Values of maximum zone-centre phonon frequency without LO shift, shear modulus and longitudinal speed of sound for 17 crystals of four elements follow. They were calculated with PBE in the unnamed plane-wave code.

| crystal | structure | max. phonon at Γ, no LO shift (cm⁻¹) | shear modulus (GPa) | longitudinal speed of sound (km/s) |
|---|---|---|---|---|
| SrHgPI | Pmm2 | 316 | 13 | 2.7 |
| Pb6Te2SeS3 | C2/m | 178 | 26 | 3.3 |
| ZnCd2HgSe4 | Cm | 194 | 17 | 3.4 |
| Zn3Cd2Te3Se2 | R3m | 190 | 19 | 3.5 |
| LiGaAsCl | I2_12_12_1 | 315 | 11 | 3.6 |
| Sr2NbBiO6 | Amm2 | 816 | 13 | 3.8 |
| Al3GaIn2Sb6 | P3m1 | 307 | 24 | 4.0 |
| Ca2NbBiO6 | Amm2 | 823 | 13 | 4.2 |
| NiPd2IrGe2 | P2_1/m | 272 | 42 | 4.4 |
| CuSnPF | P4/mmm | 366 | 34 | 4.6 |
| Na2FeCoF6 | C2/m | 399 | 22 | 4.8 |
| AlInCdO4 | R3m | 645 | 40 | 5.8 |
| Al4GaAs4P | R3m | 424 | 42 | 5.8 |
| YAlIn2N4 | Cm | 640 | 49 | 5.9 |
| LaScSi2O7 | C2 | 930 | 56 | 7.1 |
| Nb2WCN2 | P3m1 | 688 | 221 | 7.7 |
| HfTi5W2C8 | C2/m | 726 | 199 | 7.9 |

A higher longitudinal speed of sound tends to go with a higher maximum zone-centre phonon frequency without LO shift, with some exceptions. Compared with Sr2NbBiO6, Na2FeCoF6 has the higher longitudinal speed of sound (4.8 km/s against 3.8 km/s), yet its maximum zone-centre phonon frequency without LO shift of 399 cm⁻¹ is lower than the 816 cm⁻¹ of Sr2NbBiO6.

Likewise, YAlIn2N4 has a higher longitudinal speed of sound than Ca2NbBiO6 (5.9 km/s against 4.2 km/s), and its maximum zone-centre phonon frequency without LO shift (640 cm⁻¹) is nonetheless lower than that of Ca2NbBiO6 (823 cm⁻¹). The maximum zone-centre phonon frequency without LO shift is highest for LaScSi2O7 (930 cm⁻¹) and lowest for Pb6Te2SeS3 (178 cm⁻¹).